Mean nearest-neighbour distance, lattice parameter c, formation energy and density for a set of crystals of the WC type

Here you will find 10 crystals of the WC type with their mean nearest-neighbour distance, lattice parameter c, formation energy and density, each value calculated using MACE-MPA-0 as implemented in MACE 0.3.16.

```
crystal  mean nearest-neighbour distance (Å)  c (Å)  formation energy (eV/atom)  density (g/cm³)
AuPt                                   2.822  4.877                      0.0563            19.35
CuPt                                   2.684  4.346                     -0.1447            15.34
AgPt                                   2.800  4.851                     -0.0379            15.28
HfN                                    2.292  2.873                     -1.4014            13.43
HfCu                                   2.806  4.333                      0.1572            11.22
ZrTe                                   2.899  3.865                     -0.8841             7.75
LuY                                    3.469  5.592                      0.0078             7.15
NbS                                    2.517  3.296                     -0.9955             6.70
NbP                                    2.518  3.307                     -1.0057             6.64
TiS                                    2.488  3.260                     -1.4375             4.43
```

There is a general tendency for a higher formation energy to go with a larger lattice parameter c. Do not expect it to hold for every pair. There are exceptions, HfCu among them. Its formation energy (0.1572 eV/atom) is higher than that of AgPt (-0.0379 eV/atom), while its lattice parameter c (4.333 Å) is smaller than that of AgPt (4.851 Å). Along the series CuPt -0.1447 eV/atom, AgPt -0.0379 eV/atom, AuPt 0.0563 eV/atom, only one element changes, moving down a group of the periodic table, and the formation energy rises at every step. If you separate out the 3 crystals that contain platinum, their mean formation energy comes to -0.0421 eV/atom. The remaining crystals have a mean of -0.7942 eV/atom. Of all entries, HfCu has the highest formation energy (0.1572 eV/atom) and TiS has the lowest formation energy (-1.4375 eV/atom).